What follows is a set of 8 crystals that contain sodium, with the bulk modulus, mean nearest-neighbour distance and Young's modulus of each worked out by calculation with PBEsol in VASP 6.6.1.

```
crystal     structure  bulk modulus (GPa)  mean nearest-neighbour distance (Å)  Young's modulus (GPa)
Na3SbS4         I-43m               25.10                                 2.57                     18
KNa2AgO2         I4mm               40.31                                 2.20                     21
Na3Sb           Fm-3m               22.59                                 3.22                     30
Na8S3O          Pm-3m               31.74                                 2.62                     44
K2NaInF6        Fm-3m               42.63                                 2.28                     58
NaLaMg4Sb4       P2/m               40.82                                 2.92                     61
Na2SbPN4          I-4               91.95                                 1.89                    127
Ba2NaBrO6       Fm-3m               90.34                                 2.07                    131
```

No crystal in the table has a mean nearest-neighbour distance above that of Na3Sb, which comes to 3.22 Å, and none falls below that of Na2SbPN4, at 1.89 Å. Where the mean nearest-neighbour distance is larger, the bulk modulus is usually lower. One pair that breaks the pattern is NaLaMg4Sb4 and Na3SbS4. Although NaLaMg4Sb4 has a larger mean nearest-neighbour distance (2.92 Å, compared with 2.57 Å for Na3SbS4), its bulk modulus is higher (40.82 GPa, compared with 25.10 GPa).